## Comparison of crystals of three elements by calculated net spin moment per atom and volume per atom

For 18 crystals of three elements, the net spin moment per atom and volume per atom were calculated with PBE+U using VASP, and the results are given in the table. Unlike the other quantities, the mean atomic mass was not calculated but derived from the formula.

| crystal | structure | net moment per atom (μB) | mean atomic mass (u) | volume per atom (Å³) |
|---|---|---|---|---|
| Mg4Fe2O7 | Cmce | 0.000 | 24.7 | 10.68 |
| Sr2V3O9 | Cc | 0.071 | 33.7 | 13.85 |
| RbNiF4 | Pmmn | 0.000 | 36.7 | 15.25 |
| V2Cu5O6 | P1 | 0.231 | 39.7 | 11.01 |
| Cr4Sb2O9 | Pbam | 0.800 | 39.7 | 13.54 |
| MnSb2O6 | P321 | 0.185 | 43.8 | 12.34 |
| In2Co2O5 | P6_3/mmc | 0.000 | 47.5 | 13.38 |
| CrAg6O5 | Cmcm | 0.157 | 64.9 | 13.83 |
| EuMgSi | Pnma | 0.000 | 68.1 | 24.68 |
| GdNbV4 | P-3m1 | 1.225 | 75.7 | 16.95 |
| Eu4Cl6O | P6_3mc | 2.545 | 76.0 | 26.11 |
| Gd3AlNi8 | P6_3/mmc | 1.760 | 80.7 | 15.07 |
| Eu2Ga10Ni | I4/mmm | 0.000 | 81.5 | 19.71 |
| Gd2Br3N | P-1 | 0.000 | 94.7 | 29.08 |
| Eu5Pb2P6 | Pbam | 2.681 | 104.6 | 27.08 |
| Eu2Cd2As3 | C2/m | 1.999 | 107.6 | 26.43 |
| Eu3Te2S | P-3m1 | 3.500 | 123.9 | 33.31 |
| Eu2Pd2Sn | P4/mbm | 2.848 | 127.1 | 25.07 |

The volume per atom is largest for Eu3Te2S (33.31 Å³) and smallest for Mg4Fe2O7 (10.68 Å³). In most cases, the mean atomic mass is higher where the volume per atom is larger.

Counter to the trend, Sr2V3O9 shows a mean atomic mass of 33.7 u, which is lower than the 43.8 u found for MnSb2O6, even though Sr2V3O9 has the larger volume per atom (13.85 Å³ against 12.34 Å³). Likewise, the volume per atom of RbNiF4 is larger than that of In2Co2O5 (15.25 Å³ compared with 13.38 Å³), whereas its mean atomic mass is lower (36.7 u against 47.5 u). The crystals EuMgSi and Eu2Pd2Sn have nearly the same volume per atom (24.68 Å³ and 25.07 Å³) but clearly different mean atomic masses (68.1 u and 127.1 u).